Results for crystals that contain zinc: minimum direct gap and formation energy

For 16 crystals that contain zinc, I calculated the minimum direct gap and formation energy with PBE, using GPAW 26.7.0. The values are collected below.

| crystal | minimum direct gap (eV) | formation energy (eV/atom) |
|---|---|---|
| ZnSO4 (F-43m) | 4.3 | −1.32 |
| Ta2Zn2O7 (C2/m) | 3.5 | −2.23 |
| MgZnO2 (P4/mmm) | 2.6 | −1.99 |
| ZnAl2S4 (spinel) | 2.5 | −1.03 |
| Na2ZnS2 (P2_1/c) | 2.3 | −1.00 |
| MgZn2CdS4 (P3m1) | 1.6 | −0.91 |
| Na2ZnO2 (Ibam) | 1.4 | −1.34 |
| ZnSnSeS (P3m1) | 1.2 | −0.45 |
| MgZn4O5 (Cm) | 1.1 | −1.65 |
| Zn5PbSe6 (P3m1) | 1.0 | −0.62 |
| ZnPb2Te2S (P3m1) | 1.0 | −0.31 |
| ZnSn2Te2Se (P3m1) | 0.7 | −0.28 |
| Ba4MgZnAs4 (I222) | 0.7 | −0.99 |
| Zn2Pb2TeSe3 (Fmm2) | 0.7 | −0.42 |
| Zn3Sn5SeS7 (P3m1) | 0.6 | −0.46 |
| ZnSnPb6Te8 (P2/m) | 0.6 | −0.34 |

On the whole, the minimum direct gap runs against the formation energy: where the formation energy is higher, the minimum direct gap is usually smaller. Compare Na2ZnS2 with MgZn4O5. The formation energy is −1.00 eV/atom for Na2ZnS2 and −1.65 eV/atom for MgZn4O5, so it is higher for Na2ZnS2, yet the minimum direct gap of Na2ZnS2, 2.3 eV, is larger than the 1.1 eV of MgZn4O5. Ta2Zn2O7 shows the lowest formation energy (−2.23 eV/atom), and ZnSn2Te2Se the highest (−0.28 eV/atom).